The formation energy and volume per atom of crystals of two elements

Using GPAW 26.7.0 and PBE, we calculated the formation energy and volume per atom for 9 crystals of two elements, and the table shows the results.

```
crystal         formation energy (eV/atom)  volume per atom (Å³)
NbN (P-62m)                         -1.180                  11.5
BP (R-3m)                           -0.327                  11.8
NiGe (P2_13)                        -0.167                  13.2
SiGe (Iba2)                          0.178                  20.1
Ta2S5 (I4/mmm)                      -0.537                  34.5
Al2In (I4/mmm)                       0.128                  20.1
LiPd7 (Fm-3m)                       -0.164                  15.0
Sr4Sn3 (I-43d)                      -0.465                  37.4
NbAg (Pmma)                          0.265                  17.6
```

Sr4Sn3 has the largest volume per atom in the table, at 37.4 Å³, and NbN the smallest, at 11.5 Å³. Whatever the volume per atom, the formation energy seems to go its own way in this table.